Computed with LDA (VASP): density, minimum optical phonon frequency and band gap for 6 crystals of four elements.

```
crystal     structure  density (g/cm³)  min. optical phonon at Γ (cm⁻¹)  band gap (eV)
Sc2Al3GaN6       P3m1            4.854                              105           0.92
InAgAsI           R3m            5.920                               26           0.00
CdHgTeS          P3m1            6.816                               21           0.00
LuTaSi2O8       I-4m2            7.044                              115           3.55
ZnCdSn2O6          R3            7.173                              116           1.34
Hg4TeSe2S        Amm2            8.118                               11           0.00
```

LuTaSi2O8 and ZnCdSn2O6 have nearly the same minimum optical phonon frequency (115 cm⁻¹, 116 cm⁻¹) but clearly different band gap: 3.55 eV vs 1.34 eV. Crystals with a higher minimum optical phonon frequency mostly have a larger band gap too. ZnCdSn2O6 and LuTaSi2O8 go against this: ZnCdSn2O6 has the higher minimum optical phonon frequency (116 cm⁻¹ vs 115 cm⁻¹), yet its band gap is smaller (1.34 eV vs 3.55 eV).